### Crystals of space group I-42m that contain arsenic: transverse speed of sound and lattice parameter c

We calculated transverse speed of sound and lattice parameter c for 9 crystals of space group I-42m that contain arsenic. The runs used r2SCAN in VASP 6.6.1. Results are in the table.

```
crystal     transverse speed of sound (km/s)  c (Å)
Al4AsP3                                4.304  11.04
Ga4AsP3                                3.525  11.00
Ga2CdSiAs4                             2.822  11.19
Ga2CdGeAs4                             2.676  11.37
In4AsP3                                2.594  11.91
Ga2CdSnAs4                             2.506  11.79
In2CdSiAs4                             2.436  11.58
Ga2CdPbAs4                             2.261  12.02
In2CdSnAs4                             2.213  12.12
```

The transverse speed of sound of Al4AsP3 is the highest in the set (4.304 km/s). The transverse speed of sound of In2CdSnAs4 is the lowest (2.213 km/s). Crystals with a higher transverse speed of sound mostly have a smaller lattice parameter c.

An exception: In4AsP3 has a higher transverse speed of sound than In2CdSiAs4 (2.594 km/s, 2.436 km/s), but a larger lattice parameter c (11.91 Å, 11.58 Å). The 6 crystals that contain cadmium have a mean transverse speed of sound of 2.486 km/s. The others average 3.474 km/s. These calculations do not show whether all of these crystals can be made. Some exist only on paper.